The volume per atom, density and density of states near the Fermi level of crystals of two elements

With PW91 in ABINIT 10.8.3, the volume per atom, density and density of states near the Fermi level were calculated for 11 crystals of two elements. The results are listed in the table. Slightly larger volumes than measured are usually obtained with PW91. Densities are accordingly slightly too low.

| crystal | volume per atom (Å³) | density (g/cm³) | DOS within 0.2 eV of the Fermi level (states/eV per atom) |
|---|---|---|---|
| SrSi (Cmcm) | 27.7 | 3.471 | 0.38 |
| ScN (rock salt) | 11.5 | 4.269 | 0.02 |
| TiN (rock salt) | 9.6 | 5.362 | 0.43 |
| AgMo (CsCl type) | 16.7 | 10.111 | 1.40 |
| AgMo (R-3m) | 16.6 | 10.224 | 0.78 |
| AgMo (Cmmm) | 16.5 | 10.249 | 0.74 |
| Ag3Pt (Cu3Au type) | 17.1 | 12.580 | 0.28 |
| Ta2C (CdI2 type) | 14.0 | 14.824 | 0.24 |
| WN (WC type) | 10.4 | 15.841 | 0.53 |
| WN (rock salt) | 10.3 | 15.874 | 0.67 |
| HfOs (CsCl type) | 17.3 | 17.741 | 0.14 |

Between volume per atom and density of states near the Fermi level, no clear connection appears in this table.